This table covers 12 crystals that contain cobalt. For each of them it gives the Poisson's ratio, maximum zone-centre phonon frequency without LO shift, Debye temperature and longitudinal speed of sound. The values come from PET-OMat-S calculations run in UPET.

| crystal | structure | Poisson's ratio | max. phonon at Γ, no LO shift (cm⁻¹) | elastic Debye temperature (K) | longitudinal speed of sound (km/s) |
|---|---|---|---|---|---|
| Al4Co4NiRu | P4/mmm | 0.2732 | 372.62 | 532.5 | 6.57 |
| MnFe2Co | Imm2 | 0.2156 | 306.08 | 573.4 | 6.29 |
| Co3PtGe4 | Pm | 0.3131 | 292.59 | 353.9 | 4.93 |
| NbCo6W | P-6m2 | 0.2775 | 290.15 | 487.8 | 6.03 |
| TaCo3Cu2 | Cm | 0.3351 | 270.58 | 347.5 | 4.82 |
| Co3Ni4Pd | P2/m | 0.2922 | 265.03 | 451.8 | 5.65 |
| CoRh | P-3m1 | 0.2719 | 256.88 | 469.6 | 5.91 |
| InCo2 | P6_3/mmc | 0.4172 | 255.47 | 222.5 | 4.23 |
| TaCoAgRu | Pmmm | 0.2802 | 243.01 | 387.2 | 5.17 |
| Co3Cu3Sb2 | Amm2 | 0.3295 | 235.61 | 315.3 | 4.47 |
| Co2NiTe4 | spinel | 0.3388 | 233.57 | 242.8 | 4.07 |
| CoCuSn2 | P-3m1 | 0.3363 | 229.11 | 262.8 | 4.16 |

Al4Co4NiRu has the highest maximum zone-centre phonon frequency without LO shift of the table, 372.62 cm⁻¹. CoCuSn2 has the lowest, 229.11 cm⁻¹. The maximum zone-centre phonon frequency without LO shift and the longitudinal speed of sound tend to rise together. This holds for most, though not necessarily all, entries. An exception appears with Co3PtGe4 and CoRh. With 292.59 cm⁻¹, Co3PtGe4 has the higher maximum zone-centre phonon frequency without LO shift, while CoRh has 256.88 cm⁻¹. The longitudinal speed of sound of Co3PtGe4, 4.93 km/s, is lower than the 5.91 km/s of CoRh.